A table of crystals of three elements and their formation energy, volume per atom and net spin moment per atom outside the frozen 4f shells

The table below lists the formation energy, volume per atom and net spin moment per atom outside the frozen 4f shells of 17 crystals of three elements. All values were calculated with PBE in VASP.

| crystal | formation energy (eV/atom) | volume per atom (Å³) | net moment per atom, without frozen 4f (μB) |
|---|---|---|---|
| PrTmFe10 (Pmmm) | 0.00 | 14.46 | 1.64 |
| PrGa3Co10 (Fmm2) | -0.17 | 13.21 | 0.84 |
| TbMnGe2 (Immm) | -0.44 | 19.03 | 0.62 |
| Sm2Mn5Si8 (P-3m1) | -0.39 | 15.12 | 0.40 |
| Er3Co11B4 (P6/mmm) | -0.39 | 11.69 | 0.38 |
| Sm3Co2B6 (P6_3/m) | -0.23 | 14.46 | 0.05 |
| Er5Fe2Pb (I4/mcm) | -0.18 | 24.82 | 0.00 |
| Ho2Ni3B6 (Cmmm) | -0.58 | 10.45 | 0.00 |
| Er3Co3Hg (Cmcm) | -0.27 | 19.31 | 0.00 |
| Tm2TlCo2 (Pmc2_1) | -0.21 | 19.56 | 0.00 |
| Ho2Co2Pb (P4/mbm) | -0.25 | 20.32 | 0.00 |
| Ho2Ni12P7 (P-6) | -0.78 | 12.33 | 0.00 |
| HoMn4Ni8 (Fmm2) | -0.13 | 12.54 | 0.00 |
| ErCr6In6 (Cmmm) | 0.21 | 19.56 | 0.00 |
| DyMn4Al8 (I4/mmm) | -0.35 | 15.09 | 0.00 |
| Dy3Ni2Si2 (Pbcm) | -0.72 | 18.90 | 0.00 |
| Sm6Co6As17 (I-43m) | -0.59 | 19.95 | 0.00 |

For this set of crystals, there is no clear link between the net spin moment per atom outside the frozen 4f shells and the formation energy. The crystals that contain nickel, 4 in all, have a mean formation energy of -0.55 eV/atom, while the other crystals have a mean of -0.25 eV/atom.

With PBE, calculated volumes are usually slightly too large, so the densities come out slightly too low.